Calculations with PBE in SIESTA 5.4.2 have given us the surface energy and electron affinity of 12 films with (0001) faces, which are set out in the table below.

| crystal | crystal structure | film | surface energy (J/m²) | electron affinity (eV) |
|---|---|---|---|---|
| In2Se3(0001) | R-3c | 6.3 Å | 0.2 | 4.983 |
| SiO2(0001) | P3_221 | 10.9 Å | 2.3 | 4.686 |
| GaInO3(0001) | R-3 | 14.3 Å | 1.1 | 4.457 |
| Ga2O3(0001) | R-3c | 9.1 Å | 1.0 | 4.209 |
| InMo3Te3(0001) | P6_3/m | 9.2 Å | 0.8 | 4.135 |
| Si3N4(0001) | P6_3/m | 5.8 Å | 2.7 | 3.989 |
| TiC(0001) | P6_3/mmc | 8.6 Å | 1.8 | 3.727 |
| Sc2O3(0001) | P-3m1 | 11.1 Å | 0.5 | 3.017 |
| Li3Sb(0001) | P6_3/mmc | 12.5 Å | 0.4 | 1.977 |
| Al2O3(0001) | R-3c | 8.7 Å | 1.8 | 1.734 |
| YOF(0001) | R-3m | 18.8 Å | 1.0 | 1.504 |
| Y2O3(0001) | R-3c | 7.6 Å | 1.4 | 0.713 |

The surface energy and the electron affinity do not appear to be connected in any clear way for these crystals.